The table lists the mean nearest-neighbour distance and surface energy of 11 films with (101) faces, as calculated with PET-OMat-S in UPET 0.3.1.

| crystal | crystal structure | film | mean nearest-neighbour distance (Å) | surface energy (J/m²) |
|---|---|---|---|---|
| Ni4Mo(101) | I4/m | 11.9 Å | 2.47 | 2.8 |
| TiTa2Ru3(101) | P4/mmm | 11.6 Å | 2.62 | 2.5 |
| Co2Pt3Rh(101) | P4/mmm | 5.3 Å | 2.47 | 1.9 |
| Zr2Ir(101) | I4/mcm | 4.3 Å | 2.59 | 1.6 |
| Al5FeCu4(101) | P4/mmm | 11.5 Å | 2.51 | 1.6 |
| Co2NiSi6(101) | I4/mmm | 11.1 Å | 2.30 | 1.6 |
| LaCo2As2(101) | I4/mmm | 3.8 Å | 2.40 | 0.9 |
| HfNbO4(101) | P4/mmm | 11.6 Å | 2.14 | 0.9 |
| CuO(101) | P4_2/mmc | 7.7 Å | 1.88 | 0.7 |
| ZnIn2(101) | I4/mcm | 4.4 Å | 2.85 | 0.5 |
| InTe(101) | I4/mcm | 5.5 Å | 2.94 | 0.1 |

The highest surface energy in the table is found for Ni4Mo(101) (2.8 J/m²), the lowest for InTe(101) (0.1 J/m²). The mean nearest-neighbour distance and the surface energy do not appear to be related in any clear way here. The mean nearest-neighbour distance of Ni4Mo(101) (2.47 Å) is nearly the same as that of Al5FeCu4(101) (2.51 Å), but the surface energy differs clearly: 2.8 J/m² against 1.6 J/m².